The following data cover 13 crystals of three elements. For each crystal they give the density, elastic constant C13 and elastic constant C12, calculated with SevenNet-0 in SevenNet.

| crystal | density (g/cm³) | C13 (GPa) | C12 (GPa) |
|---|---|---|---|
| Sr4Hf3O10 (I4/mmm) | 6.933 | 78.7 | 66.3 |
| Mn2FePd9 (P4/mmm) | 10.301 | 93.8 | 95.6 |
| EuPbTe2 (R-3m) | 7.152 | 23.7 | 16.3 |
| La2CuS4 (I4/mmm) | 5.095 | 58.4 | 49.8 |
| Sr4P2O (I4/mmm) | 3.798 | 33.2 | 28.2 |
| Co6NiPt (P4/mmm) | 10.931 | 170.2 | 189.9 |
| HoPtBi (P4_2/mmc) | 12.160 | 76.3 | 82.6 |
| Ta2CuIr (I4/mmm) | 16.409 | 192.8 | 155.0 |
| CdSnO3 (R3c) | 7.117 | 100.3 | 136.2 |
| In2CuAu3 (P4mm) | 13.092 | 95.2 | 89.8 |
| Ga2AsP (R3m) | 4.589 | 43.1 | 46.8 |
| Co6WMo (P4/mmm) | 11.311 | 240.6 | 187.2 |
| AlCuTe2 (P3m1) | 5.121 | 32.1 | 42.8 |

Where the elastic constant C13 is higher, the elastic constant C12 is usually higher as well. A counterexample is found in Sr4Hf3O10 and HoPtBi. With 78.7 GPa against 76.3 GPa, Sr4Hf3O10 has the higher elastic constant C13. With 66.3 GPa against 82.6 GPa, its elastic constant C12 is still lower than that of HoPtBi.